## Band gaps of crystals that contain oxygen

Below are calculated values of the band gaps for 8 crystals that contain oxygen. The method throughout was rSCAN, run in GPAW. The geometries used here come from an earlier relaxation with PBEsol. The mean atomic mass given in the table is simply taken from the formula of each crystal.

```
crystal,structure,mean atomic mass (u),band gap (eV)
LiCoO2,P6_3mc,24.47,1.85
Al3GaO6,Pm,24.67,4.07
ZnAl2O4,spinel,26.19,4.72
Al2GaInO6,R3,33.45,3.90
SrTiO3,cubic perovskite,36.70,2.29
Sr2GaSbO6,Fm-3m,46.27,1.77
GaInCdO4,R3m,51.56,1.18
BaSnO3,Imma,60.81,1.61
```

Taken across the table, the crystals with the higher mean atomic mass mostly show the smaller band gap. It does not hold for ZnAl2O4 against LiCoO2: mean atomic mass 26.19 u against 24.47 u, but band gap 4.72 eV against 1.85 eV, so the band gap of ZnAl2O4 is larger. With a mean atomic mass of 24.47 u, LiCoO2 is very near Al3GaO6 at 24.67 u. The band gap is another matter: 1.85 eV against 4.07 eV.